### Computed electron affinity, minimum direct gap and ionisation energy of films that contain sulfur

GPAW was used to compute the electron affinity, minimum direct gap and ionisation energy of 6 films that contain sulfur with PBE+D3. The table collects the results. The structures themselves were not relaxed here. That was done before, with r2SCAN.

```
crystal         crystal structure    film  electron affinity (eV)  minimum direct gap (eV)  ionisation energy (eV)
SnS2(001)                   Fd-3m  10.4 Å                   5.006                      1.0                   5.970
AlGaS3(001)                  C2/m   6.8 Å                   4.591                      2.3                   6.650
CdHgSeS(11-20)                R3m   8.6 Å                   4.550                      1.1                   5.642
AgGaS2(110)                 I-42d   6.1 Å                   3.963                      2.0                   5.962
BiSI(010)                    Pnma   6.2 Å                   3.772                      1.5                   5.249
KBiS2(10-10)                 R-3m   4.8 Å                   3.299                      0.5                   3.760
```

At the top for ionisation energy stands AlGaS3(001), with 6.650 eV. At the bottom stands KBiS2(10-10), with 3.760 eV. In most cases, the crystal with the higher ionisation energy also has the larger electron affinity. AlGaS3(001) and SnS2(001) go against the trend. The ionisation energy is 6.650 eV for AlGaS3(001) and 5.970 eV for SnS2(001). But the electron affinity is 4.591 eV for AlGaS3(001) and 5.006 eV for SnS2(001), so it is smaller for AlGaS3(001).